## Computed Young's modulus, elastic constant C13, elastic constant C11 and elastic constant C44 for crystals that contain gold

Computed with PET-MAD-S 1.6 (UPET): Young's modulus, elastic constant C13, elastic constant C11 and elastic constant C44 for 17 crystals that contain gold.

| crystal | structure | Young's modulus (GPa) | C13 (GPa) | C11 (GPa) | C44 (GPa) |
|---|---|---|---|---|---|
| In3Au2Pd | R3m | 15.11 | 72.6 | 89.6 | 5.1 |
| NaAuTe | P6_3/mmc | 30.86 | 11.3 | 93.4 | 5.2 |
| CdAuSn2 | P-3m1 | 39.47 | 41.5 | 81.6 | 10.1 |
| InAu3Sn4 | P-3m1 | 31.80 | 48.6 | 85.3 | 10.9 |
| RbLiAu2 | P4/mmm | 31.61 | 21.3 | 31.0 | 13.5 |
| AuPdSnBi | P3m1 | 39.38 | 65.7 | 88.0 | 16.7 |
| Au5Sn | R32 | 49.26 | 96.6 | 128.1 | 19.5 |
| InAu2Pd | P4/mmm | 60.51 | 103.0 | 140.3 | 22.8 |
| CuAu2Sn3 | P-3m1 | 63.93 | 55.6 | 107.2 | 23.6 |
| Li7Au2N3 | R-3m | 108.58 | 17.1 | 120.4 | 25.5 |
| InAu2Sb | P-6m2 | 67.89 | 56.4 | 115.4 | 26.5 |
| CuAuSn2 | R-3 | 65.66 | 55.7 | 107.3 | 28.4 |
| CuAuGe2 | P-3m1 | 85.44 | 66.9 | 134.0 | 31.9 |
| InAg2Au | P-3m1 | 59.69 | 72.2 | 100.3 | 34.6 |
| Mg2AuN | R3m | 116.98 | 55.0 | 178.4 | 34.7 |
| Ag3Au2Pd3 | P4mm | 98.93 | 109.5 | 150.0 | 52.1 |
| InAuPd2 | P-3m1 | 94.07 | 109.2 | 136.3 | 56.2 |

The Young's modulus ranges from 15.11 GPa for In3Au2Pd to 116.98 GPa for Mg2AuN. The Young's modulus and the elastic constant C44 tend to move together: higher Young's modulus, higher elastic constant C44. Compare Li7Au2N3 and InAg2Au: the Young's modulus of Li7Au2N3 is higher (108.58 GPa against 59.69 GPa), while its elastic constant C44 is lower (25.5 GPa against 34.6 GPa). A further case is CdAuSn2, whose Young's modulus of 39.47 GPa is higher than the 31.61 GPa of RbLiAu2, even though its elastic constant C44 of 10.1 GPa is lower than the 13.5 GPa of RbLiAu2.